## A table of calculated band gaps for crystals of space group P2/c

For 7 crystals of space group P2/c, the band gaps were computed at the PBE level with VASP 6.6.1. The values are given in the table. The mean atomic mass in the table was obtained directly from the formula and not from the calculations. Calculations with PBE generally give band gaps below the measured ones.

\begin{tabular}{lrr}
\hline
crystal & mean atomic mass (u) & band gap (eV) \\
\hline
PdSn2Pb2 & 151.6 & 0.0 \\
TiTaV2C4 & 47.3 & 0.0 \\
VWO4 & 49.8 & 0.0 \\
MnMoO4 & 35.8 & 0.2 \\
VInO4 & 38.3 & 1.6 \\
NbInO4 & 45.3 & 3.1 \\
TaInO4 & 60.0 & 3.5 \\
\hline
\end{tabular}

The values gave no indication of a clear link between the band gap and the mean atomic mass. Averaged over the 3 crystals that contain indium, the band gap was 2.7 eV. The remaining crystals averaged 0.1 eV.